This table holds calculated values for 9 crystals of space group I4/mmm. It gives their degree of spin polarisation near the Fermi level, maximum atomic spin moment and density of states near the Fermi level. revPBE in FLEUR was used. The geometries used here were relaxed with another method, PBE. Note on the mean atomic mass: it is taken from the formula. It was not calculated.

```
crystal   degree of spin polarisation (%)  max. spin moment of an atom (μB)  DOS within 0.2 eV of the Fermi level (states/eV per atom)  mean atomic mass (u)
MnCo2Ni                             40.48                             2.976                                                       1.39                 57.87
Fe2CoNi2                            53.13                             2.856                                                       0.65                 57.60
CoCu2                               61.19                             1.702                                                       0.80                 62.01
Co4Cu3Ag                            69.06                             1.776                                                       0.95                 66.78
AlCo2Ni                             70.63                             1.359                                                       1.20                 50.89
Co2NiPt                             71.28                             1.870                                                       1.09                 92.91
CoNi2Cu2                            72.35                             1.762                                                       1.30                 60.68
MnSi2                               72.95                             1.023                                                       0.28                 37.04
InCo2Ni                             73.73                             1.510                                                       1.32                 72.84
```

The maximum atomic spin moment is largest for MnCo2Ni (2.976 μB) and smallest for MnSi2 (1.023 μB). The degree of spin polarisation near the Fermi level and the maximum atomic spin moment tend to move in opposite directions. A higher degree of spin polarisation near the Fermi level mostly goes with a smaller maximum atomic spin moment. Co2NiPt is an exception. Its degree of spin polarisation near the Fermi level is higher than that of CoCu2 (71.28 % against 61.19 %). But its maximum atomic spin moment is larger: 1.870 μB against 1.702 μB. Mean maximum atomic spin moment of the 6 crystals that contain nickel: 2.055 μB. Mean maximum atomic spin moment of the others: 1.500 μB.